Crystals that contain gallium: effective electron mass, band gap and effective hole mass

Entries: 7 crystals that contain gallium. For each, effective electron mass, band gap and effective hole mass as calculated with LAK (VASP).

| crystal | electron mass (mₑ) | band gap (eV) | hole mass (mₑ) |
|---|---|---|---|
| AlGaInAs3 (P3m1) | 0.1 | 0.8 | 0.162 |
| Al3GaSbAs3 (Ima2) | 0.2 | 1.0 | 0.229 |
| GaIn2BN4 (Pm) | 0.2 | 1.2 | 0.319 |
| GaP (wurtzite) | 0.2 | 2.1 | 0.300 |
| GaP (zinc blende) | 0.3 | 2.3 | 0.249 |
| YGaN2 (R-3m) | 0.5 | 2.2 | 0.736 |
| YSc2Ga2N5 (R3m) | 0.5 | 1.4 | 0.726 |

- Range of band gap: from 0.8 eV for AlGaInAs3 to 2.3 eV for GaP (zinc blende).
- Crystals with a larger band gap mostly have a larger effective electron mass as well.
- GaP (zinc blende) and YSc2Ga2N5 go against the trend. Band gap: 2.3 eV and 1.4 eV. Effective electron mass: 0.3 mₑ and 0.5 mₑ, so the effective electron mass of GaP (zinc blende) is smaller.

Whether every crystal listed here can be synthesized is not settled by calculations of this kind, and some are known only on paper.